Calculated surface energy and mean nearest-neighbour distance of films that contain barium

The table that follows gathers 10 films that contain barium together with their surface energy and mean nearest-neighbour distance. The values are not measured but calculated, with rigid-ion Morse as implemented in LAMMPS.

| crystal | crystal structure | film | surface energy (J/m²) | mean nearest-neighbour distance (Å) |
|---|---|---|---|---|
| BaGeO3(001) | P2_12_12_1 | 6.4 Å | 0.495 | 1.90 |
| BaSrO2(110) | P4/mmm | 8.2 Å | 0.540 | 2.61 |
| BaSr4O5(010) | Immm | 7.8 Å | 0.568 | 2.58 |
| Ba2ZrO4(001) | I4/mmm | 13.4 Å | 0.617 | 2.30 |
| Ba2SnO4(001) | I4/mmm | 6.7 Å | 0.619 | 2.30 |
| Ba2ZnO3(001) | C2/c | 6.2 Å | 0.922 | 2.18 |
| BaO(110) | rock salt | 11.9 Å | 0.997 | 2.72 |
| Ba2Sn3O8(110) | C2/m | 17.1 Å | 1.110 | 2.11 |
| BaZnO2(10-10) | P3_121 | 11.9 Å | 1.126 | 2.11 |
| BaCaZr2O6(100) | Imm2 | 8.9 Å | 2.006 | 2.16 |

The highest surface energy in the table belongs to BaCaZr2O6(100) and the lowest to BaGeO3(001). For these crystals, surface energy and mean nearest-neighbour distance seem to vary independently of one another.